Calculated work function and surface energy of films with (0001) faces

I calculated the work function and surface energy of 10 films with (0001) faces with PBEsol, using Quantum ESPRESSO 7.5, and collected the results in the table below.

```
crystal         crystal structure    film  work function (eV)  surface energy (J/m²)
ScCd3(0001)              P6_3/mmc   9.6 Å               4.014                  0.955
NbSi2(0001)                P6_222   8.8 Å               4.057                  2.500
TaMo4(0001)                  R-3m   9.1 Å               4.074                  3.226
InMo3Se3(0001)             P6_3/m   6.7 Å               4.337                  1.048
Te(0001)                   P3_121   9.9 Å               4.378                  0.503
TaSi2(0001)                P6_422   4.4 Å               4.417                  2.428
Ti3S4(0001)                P6_3/m   8.4 Å               4.512                  1.148
Mn3Ge(0001)              P6_3/mmc   8.2 Å               4.766                  2.200
Cu(0001)                 P6_3/mmc  10.3 Å               4.942                  1.648
TiNiO3(0001)                  R-3  13.6 Å               6.704                  1.502
```

I could not find a clear link between the surface energy and the work function in these data. I find the highest surface energy for TaMo4(0001) (3.226 J/m²) and the lowest surface energy for Te(0001) (0.503 J/m²).